Films with (110) faces that contain germanium: density of states near the Fermi level and work function

Listed here are density of states near the Fermi level and work function for 16 films with (110) faces that contain germanium. They were obtained from calculations with VASP at the PBEsol level.

<table>
<tr><th>crystal</th><th>crystal structure</th><th>film</th><th>DOS within 0.2 eV of the Fermi level (states/eV per atom)</th><th>work function (eV)</th></tr>
<tr><td>NiRu2Si2Ge(110)</td><td>P4/mmm</td><td>4.2 Å</td><td>0.51</td><td>4.9</td></tr>
<tr><td>MoSiGe(110)</td><td>C2/m</td><td>9.0 Å</td><td>0.53</td><td>4.9</td></tr>
<tr><td>AlCoIrGe(110)</td><td>–</td><td>8 Å, Ge at the surface</td><td>0.52</td><td>4.9</td></tr>
<tr><td>NbWGe4(110)</td><td>C2/m</td><td>12.4 Å</td><td>0.48</td><td>4.9</td></tr>
<tr><td>CoNiSiGe(110)</td><td>Pmm2</td><td>8.9 Å</td><td>0.66</td><td>4.8</td></tr>
<tr><td>AlNi2Ge(110)</td><td>–</td><td>8 Å, Ge at the surface</td><td>0.56</td><td>4.8</td></tr>
<tr><td>ZnCoRuGe(110)</td><td>F-43m</td><td>4.1 Å</td><td>1.74</td><td>4.8</td></tr>
<tr><td>HfTiSi2Ge2(110)</td><td>F222</td><td>6.5 Å</td><td>0.48</td><td>4.6</td></tr>
<tr><td>Al2Pt3Ge(110)</td><td>–</td><td>13 Å, Ge at the surface</td><td>0.39</td><td>4.6</td></tr>
<tr><td>IrRu2Ge(110)</td><td>–</td><td>8 Å, Ge at the surface</td><td>1.26</td><td>4.6</td></tr>
<tr><td>TiVGe4(110)</td><td>F222</td><td>4.2 Å</td><td>0.59</td><td>4.5</td></tr>
<tr><td>WSiGe(110)</td><td>I4mm</td><td>13.8 Å</td><td>0.55</td><td>4.4</td></tr>
<tr><td>TiWSi2Ge2(110)</td><td>F222</td><td>6.2 Å</td><td>0.58</td><td>4.4</td></tr>
<tr><td>LiPd2Ge(110)</td><td>Heusler</td><td>4.2 Å</td><td>0.42</td><td>4.1</td></tr>
<tr><td>Sc3Ta3AlGa3Ge2(110)</td><td>–</td><td>7 Å, Ge at the surface</td><td>0.68</td><td>4.0</td></tr>
<tr><td>Sc5GeTe4(110)</td><td>I4/m</td><td>12.9 Å</td><td>0.64</td><td>3.4</td></tr>
</table>

In this table the density of states near the Fermi level is highest for ZnCoRuGe(110) and lowest for Al2Pt3Ge(110), with values of 1.74 states/eV per atom and 0.39 states/eV per atom. Within this set, the work function does not follow the density of states near the Fermi level in any evident way.